Volumes per atom of crystals of space group Fm-3m

In the following table, 19 crystals of space group Fm-3m are compared by their volumes per atom. These values come from calculations with PBE+U in VASP. The column with the mean atomic mass follows from the formula alone and is not a calculated result. It should be kept in mind that these calculations cannot tell whether every one of these crystals can be made. Some of them exist only on paper.

```
crystal	mean atomic mass (u)	volume per atom (Å³)
Gd3Pd20As6	105.16	17.2
Gd6Ni16Ge7	82.45	15.0
Tl3NiF6	78.58	17.3
CrTl3F6	77.91	19.4
Mn2In6PtO8	65.99	16.2
Ba2NiWO6	61.32	13.7
Cs2InFeF6	55.05	20.2
Mn3TlO4	54.15	14.2
Ba2VRhO6	52.45	12.8
Eu2MgMoO6	52.02	12.6
Sr2HoVO6	48.71	13.7
Rb2InFeF6	45.56	19.1
Fe6HgO8	44.24	14.8
Rb3CrF6	42.24	19.6
NaCrIn2F6	41.86	15.8
Cr3PbO4F6	38.66	10.4
Rb2KFeF6	37.99	18.4
K2InFeF6	36.28	18.4
K3FeF6	28.71	17.8
```

In this table, there is no clear relation between the volume per atom and the mean atomic mass. Taking only the 8 crystals that contain oxygen, the mean volume per atom comes out as 13.6 Å³, compared with 18.0 Å³ for the remaining ones.

Of the crystals in the table, Cs2InFeF6 has the largest volume per atom, at 20.2 Å³, and Cr3PbO4F6 has the smallest volume per atom, at 10.4 Å³. With 19.4 Å³ and 19.1 Å³, CrTl3F6 and Rb2InFeF6 are very close in volume per atom. Their mean atomic mass, however, is 77.91 u for CrTl3F6 and 45.56 u for Rb2InFeF6.